Calculations with PW91 in Quantum ESPRESSO 7.5 gave the densities of states near the Fermi level listed here. The table holds 13 crystals that contain nitrogen. Before these calculations, the structures had been relaxed with PBEsol. Mean atomic mass comes from the formula alone. No calculation is needed.

```
crystal      structure  mean atomic mass (u)  DOS within 0.2 eV of the Fermi level (states/eV per atom)
WN            wurtzite                 98.92                                                        0.7
HfMoCN             R3m                 75.11                                                        0.5
Hf2Nb3CN4         Immm                 70.37                                                        0.4
AlInSbN           P3m1                 69.39                                                        0.2
Sc2Hf3C4N          R3m                 68.74                                                        0.3
HfNb2MoN4         P2/m                 64.53                                                        0.3
AlIn2AsN2         P3m1                 59.93                                                        0.3
MoN        zinc blende                 54.98                                                        1.0
NbN            WC type                 53.46                                                        0.1
TiMoN           I4_1md                 52.61                                                        0.8
Ti2Nb3CN4         Immm                 44.25                                                        0.4
TiSiN           I4_1md                 29.99                                                        0.8
AlBPN               Cm                 20.69                                                        0.1
```

Knowing the density of states near the Fermi level of a crystal here does not help to guess its mean atomic mass. Group the crystals. 3 of them contain aluminium, with a mean density of states near the Fermi level of 0.2 states/eV per atom. The others give a mean of 0.5 states/eV per atom.